For 12 crystals of space group R-3m, the longitudinal speed of sound, heat capacity at 300 K and Grüneisen parameter were calculated with PET-OMAD-S using UPET, and the results are collected in the following table.

| crystal | longitudinal speed of sound (km/s) | isobaric heat capacity at 300 K (J/(K·mol of atoms)) | Grüneisen parameter at 300 K |
|---|---|---|---|
| TiAl2B6 | 10.85 | 15.5 | 1.8 |
| TiNb2B6 | 9.08 | 16.1 | 1.6 |
| Hf2TiB6 | 7.50 | 16.3 | 1.4 |
| LuY2B6 | 7.32 | 18.4 | 2.1 |
| SiGe | 5.89 | 21.8 | 0.6 |
| Rh | 6.24 | 23.8 | 2.3 |
| LuTlS2 | 3.10 | 24.1 | 0.7 |
| Ir | 5.34 | 24.4 | 3.0 |
| Pd | 4.45 | 24.5 | 2.4 |
| InTlS2 | 3.54 | 24.5 | 1.8 |
| As | 4.11 | 24.6 | 1.6 |
| SnPbSe2 | 3.22 | 26.0 | 2.5 |

In these crystals, a higher longitudinal speed of sound generally goes along with a lower heat capacity at 300 K. The trend does not hold for every pair. For As the longitudinal speed of sound is 4.11 km/s, higher than the 3.10 km/s of LuTlS2, but the heat capacity at 300 K of As is 24.6 J/(K·mol of atoms), which is higher than the 24.1 J/(K·mol of atoms) found for LuTlS2. At 10.85 km/s, the longitudinal speed of sound of TiAl2B6 is highest among these crystals, and at 3.10 km/s, that of LuTlS2 is lowest.